Maximum shift of a host atom and defect formation energy, silicon interstitials

The maximum shift of a host atom and defect formation energy of 10 silicon interstitials were calculated with PBE, using VASP 6.6.1, and are given in the table.

```
crystal,crystal structure,defect,max. shift of a host atom (Å),defect formation energy (eV)
PtSi,Pnma,"Si interstitial, cell of 33 atoms",0.342,6.0
Si,Ia-3,"Si interstitial, cell of 33 atoms",0.759,2.7
WSiC2,P6_3mc,"Si interstitial, cell of 33 atoms",2.014,1.3
Ga2SiO5,Pnma,"Si interstitial, cell of 33 atoms",0.905,4.2
Si3C,P-4m2,"Si interstitial, cell of 33 atoms",1.075,1.9
ZrTiSi2,Pmn2_1,"Si interstitial, cell of 33 atoms",0.322,3.5
CoNi2RuSi8,P4/mmm,"Si interstitial, cell of 25 atoms",0.397,2.2
BaSi2,Pnma,"Si interstitial, cell of 25 atoms",0.718,2.3
SiC,P6_3mc,"Si interstitial, cell of 33 atoms",0.198,10.0
SiS2,I-42d,"Si interstitial, cell of 31 atoms",1.004,3.1
```

Crystals with a larger maximum shift of a host atom mostly have a lower defect formation energy, with some exceptions. Compare the Si interstitial in Ga2SiO5 and the Si interstitial in CoNi2RuSi8. The Si interstitial in Ga2SiO5 has a larger maximum shift of a host atom (0.905 Å vs 0.397 Å), but its defect formation energy is higher: 4.2 eV vs 2.2 eV. The highest defect formation energy belongs to the Si interstitial in SiC (10.0 eV), the lowest defect formation energy to the Si interstitial in WSiC2 (1.3 eV).